PBE calculations in VASP 6.6.1 gave the elastic constant C11 and shear modulus listed here for 16 crystals that contain cadmium.

```
crystal                     C11 (GPa)  shear modulus (GPa)
ZnCd2Te2S (P3m1)                   51                11.11
BaCd3Te4 (Pm-3m)                   62                11.75
GaCd3C (Pm-3m)                     75                11.91
RbCdCl3 (cubic perovskite)         55                13.19
MgCd3Te2Se2 (P3m1)                 58                13.67
MgCd3Te2S2 (P3m1)                  62                14.90
MgCd3S4 (P3m1)                     79                17.66
Mg4CdS5 (R3m)                      87                19.27
MgZnCd2S4 (I-4)                    74                21.06
CdPd (WC type)                    116                29.93
ScCd (CsCl type)                   86                32.91
ZnCdGeSnO6 (R3)                   210                35.58
YCd4PO4 (P4/mmm)                  155                35.75
ZnCdSn2O6 (R3)                    248                37.53
Eu3CdO4 (Pm-3m)                   172                48.96
Ga2CdO4 (spinel)                  192                54.08
```

Shear modulus and elastic constant C11 mostly rise together: a higher shear modulus usually means a higher elastic constant C11. Compare MgCd3Te2S2 and GaCd3C: the shear modulus of MgCd3Te2S2 is higher (14.90 GPa against 11.91 GPa), but its elastic constant C11 is lower (62 GPa against 75 GPa).

RbCdCl3 also deviates. Its shear modulus of 13.19 GPa is higher than the 11.75 GPa of BaCd3Te4, but its elastic constant C11 of 55 GPa is lower than the 62 GPa of BaCd3Te4. At 54.08 GPa, the shear modulus of Ga2CdO4 is the highest in the table. At 11.11 GPa, that of ZnCd2Te2S is the lowest.

Whether every one of these crystals can actually be made is not settled by such calculations. Some exist only on paper.